# Minimum optical phonon frequency, formation energy and maximum zone-centre phonon frequency without LO shift of crystals of four elements

Minimum optical phonon frequency, formation energy and maximum zone-centre phonon frequency without LO shift were calculated for 9 crystals of four elements with PET-MAD-S 1.6 in UPET 0.3.1 and are collected below.

```
crystal     structure  min. optical phonon at Γ (cm⁻¹)  formation energy (eV/atom)  max. phonon at Γ, no LO shift (cm⁻¹)
LiScN2F2       P2_1/c                             75.4                     -2.0853                               1584.25
Ta2Nb3VN6        P3m1                             79.2                     -1.3453                                803.75
MgPb2SeS2        Immm                             48.8                     -0.9492                                218.08
SrAgHSe        P4/nmm                             34.1                     -0.9408                                894.30
Cd6Te3Se2S       C2/m                             32.2                     -0.5225                                182.83
AlGaAsN            Pc                             70.4                     -0.4348                                782.98
GaBiTeS2         Imm2                             20.6                     -0.3858                                373.14
BaAlCuH6        F-43m                             59.5                     -0.1690                               1248.21
AlIn2AsN4       I-42m                           -121.3                     -0.1029                                641.61
```

Crystals with a higher formation energy mostly have a lower minimum optical phonon frequency. BaAlCuH6 and Cd6Te3Se2S go against the trend. Formation energy: -0.1690 eV/atom and -0.5225 eV/atom. Minimum optical phonon frequency: 59.5 cm⁻¹ and 32.2 cm⁻¹, so the minimum optical phonon frequency of BaAlCuH6 is higher. One more deviation concerns AlGaAsN and MgPb2SeS2. Of the two, AlGaAsN has the higher formation energy, -0.4348 eV/atom to -0.9492 eV/atom. Its minimum optical phonon frequency (70.4 cm⁻¹) is nevertheless higher than that of MgPb2SeS2 (48.8 cm⁻¹).

Convention for the table: imaginary phonon frequencies are given with a negative sign. Their presence indicates that the structure is not stable in this form.